**Crystals that contain nitrogen compared by minimum direct gaps**

Using the unnamed code at the PBE0 level, we computed the minimum direct gaps of 8 crystals that contain nitrogen. The table collects these results. The structures used here were not relaxed with the same method: they had been relaxed with LDA beforehand. Mind that the mean atomic mass was not calculated in the same sense as the other columns: it is fixed by the chemical formula.

| crystal | structure | minimum direct gap (eV) | mean atomic mass (u) |
|---|---|---|---|
| AlBN2 | P3m1 | 7.50 | 16 |
| ScAlN2 | P3m1 | 5.42 | 25 |
| GaAlN2 | P3m1 | 5.12 | 31 |
| Y2ScInN4 | R-3m | 3.25 | 49 |
| Y2ScGaN4 | R-3m | 3.13 | 44 |
| Y2ScAlN4 | R-3m | 2.95 | 38 |
| InAlN2 | P3m1 | 2.90 | 42 |
| InN | wurtzite | 1.45 | 64 |

Compare the mean atomic mass with the minimum direct gap: where the first is higher, the second is usually smaller. The tendency does not hold for Y2ScInN4 and Y2ScAlN4. The mean atomic mass of Y2ScInN4 is higher, 49 u against 38 u, but its minimum direct gap, 3.25 eV, is larger than that of Y2ScAlN4, 2.95 eV. Of the crystals in the table, AlBN2 has the largest minimum direct gap, 7.50 eV, and InN has the smallest, 1.45 eV. The 3 crystals that contain indium have a mean minimum direct gap of 2.53 eV, the others one of 4.82 eV. Along Y2ScAlN4 2.95 eV, Y2ScGaN4 3.13 eV, Y2ScInN4 3.25 eV, where a single element is replaced by the next one down its group, the minimum direct gap increases steadily.